### Crystals that contain indium: minimum direct gap and effective hole mass

All minimum direct gap and effective hole mass values in the following table come from PBE+D4 calculations in CP2K 2026.2. The table covers 6 crystals that contain indium. Before these calculations, I relaxed the crystal structures with a different method, PBE+D3(BJ).

```
crystal     structure  minimum direct gap (eV)  hole mass (mₑ)
GaIn3Se4           Cm                     0.32            0.12
In3Se2S            Cm                     0.42            0.15
GaIn3Se3S        P3m1                     0.46            0.17
GaInSeS           R3m                     0.56            0.27
AlGa2InSe4       P3m1                     0.84            0.28
Ga3InSe2S2       P3m1                     0.93            0.29
```

Of all entries, Ga3InSe2S2 has the largest minimum direct gap, at 0.93 eV, and GaIn3Se4 the smallest, at 0.32 eV. The order by minimum direct gap and the order by effective hole mass are identical for every crystal in the table. Calculations of this kind do not tell us whether all of these crystals can be made, and some of them exist only on paper.